### Data set: surface energy and mean nearest-neighbour distance of films with (0001) faces

This data set contains 10 films with (0001) faces. For each, SevenNet 0.13.0 with SevenNet-l3i5 provides the calculated surface energy and mean nearest-neighbour distance.

```json
[
  {"crystal": "Si3N4(0001)", "crystal structure": "P6_3/m", "film": "7.3 Å", "surface energy (J/m²)": 2.71, "mean nearest-neighbour distance (Å)": 1.68},
  {"crystal": "TaCo3(0001)", "crystal structure": "R-3m", "film": "10.3 Å", "surface energy (J/m²)": 1.99, "mean nearest-neighbour distance (Å)": 2.49},
  {"crystal": "MnFe2(0001)", "crystal structure": "CdI2 type", "film": "4.9 Å", "surface energy (J/m²)": 1.82, "mean nearest-neighbour distance (Å)": 2.20},
  {"crystal": "GaFe3(0001)", "crystal structure": "P6_3/mmc", "film": "6.2 Å", "surface energy (J/m²)": 1.68, "mean nearest-neighbour distance (Å)": 2.56},
  {"crystal": "CrSi2(0001)", "crystal structure": "P6_222", "film": "10.5 Å", "surface energy (J/m²)": 1.40, "mean nearest-neighbour distance (Å)": 2.45},
  {"crystal": "Al3Cu2(0001)", "crystal structure": "P-3m1", "film": "10.0 Å", "surface energy (J/m²)": 1.24, "mean nearest-neighbour distance (Å)": 2.48},
  {"crystal": "ScInO3(0001)", "crystal structure": "R-3", "film": "4.8 Å", "surface energy (J/m²)": 1.09, "mean nearest-neighbour distance (Å)": 2.03},
  {"crystal": "MgSnO3(0001)", "crystal structure": "R-3", "film": "9.4 Å", "surface energy (J/m²)": 0.85, "mean nearest-neighbour distance (Å)": 2.01},
  {"crystal": "MgAl2(0001)", "crystal structure": "CdI2 type", "film": "14.3 Å", "surface energy (J/m²)": 0.82, "mean nearest-neighbour distance (Å)": 2.92},
  {"crystal": "Ce2O3(0001)", "crystal structure": "P-3m1", "film": "5.9 Å", "surface energy (J/m²)": 0.63, "mean nearest-neighbour distance (Å)": 2.36}
]
```

We see no clear link between the mean nearest-neighbour distance and the surface energy across this table. The surface energy ranges from 0.63 J/m² for Ce2O3(0001) to 2.71 J/m² for Si3N4(0001).